This table gives calculated values, not measured ones: the surface energy and mean nearest-neighbour distance of 12 films that contain platinum, obtained with PET-OMat-S in UPET 0.3.1.

```
crystal             crystal structure    film  surface energy (J/m²)  mean nearest-neighbour distance (Å)
CrPtTe2(11-20)                  P-3m1   6.2 Å                   0.39                               2.6850
LaPtGe(110)                    I4_1md   4.5 Å                   0.90                               2.5778
AlPt(101)                      P4/mmm  12.8 Å                   1.00                               2.6190
Al2Pt(111)               antifluorite   6.8 Å                   1.06                               2.5182
Mn2PtRuP2(100)                 Pmn2_1   7.3 Å                   1.31                               2.3347
Ti3Pt3SiGe2(11-20)               P3m1   6.3 Å                   1.86                               2.5088
PtIrSi2(010)                   Pmc2_1  12.0 Å                   2.04                               2.3739
VPt3(100)                      I4/mmm   3.8 Å                   2.05                               2.5712
FeNiPt(11-20)                    P3m1   5.3 Å                   2.18                               2.4549
PtRu(11-20)                   WC type   9.6 Å                   2.33                               2.6196
Ni2PtRu3(100)                    Pmma   7.4 Å                   2.36                               2.5081
Ta8Pt(100)                     I4/mmm  14.4 Å                   3.00                               2.8011
```

The surface energy ranges from 0.39 J/m² for CrPtTe2(11-20) to 3.00 J/m² for Ta8Pt(100). Sorting by surface energy leaves the mean nearest-neighbour distance without a recognizable pattern.